The table lists the gap between filled and empty levels and maximum atomic spin moment of 10 point defects in crystals that contain chlorine, calculated with PBE in CP2K. The structures are relaxed with PBEsol first and then used as they are.

| crystal | crystal structure | defect | gap between filled and empty levels (eV) | max. spin moment of an atom (μB) |
|---|---|---|---|---|
| CsNiCl3 | P6_3/mmc | 25% Cu | 0.827 | 1.5 |
| Cs5RbCl6 | P-3m1 | S-doped, cell of 36 atoms | 0.000 | 1.0 |
| Rb2PtCl6 | Fm-3m | 16.7% Se | 0.000 | 0.9 |
| LiCl | Immm | S-doped, +1.5% biaxial strain in the (110) plane, cell of 54 atoms | 0.325 | 0.8 |
| Na2HCl | R-3m | Te-doped, −0.8% biaxial strain in the (0001) plane, cell of 28 atoms | 0.000 | 0.8 |
| AlH6ClO4 | C2/c | Cu interstitial, cell of 49 atoms | 0.240 | 0.7 |
| Na3Li3I2Cl4 | P2/m | Cl vacancy (site 1 of 2), cell of 23 atoms | 0.000 | 0.3 |
| Li6ZnCl8 | Fm-3m | Cl vacancy (6-fold site), cell of 29 atoms | 0.190 | 0.2 |
| Li6MgCl8 | Fm-3m | Cl vacancy (6-fold site), cell of 29 atoms | 0.365 | 0.2 |
| InCl | Cmcm | H interstitial, cell of 25 atoms | 0.000 | 0.2 |

Across the table, the maximum atomic spin moment and the gap between filled and empty levels vary without a clear connection.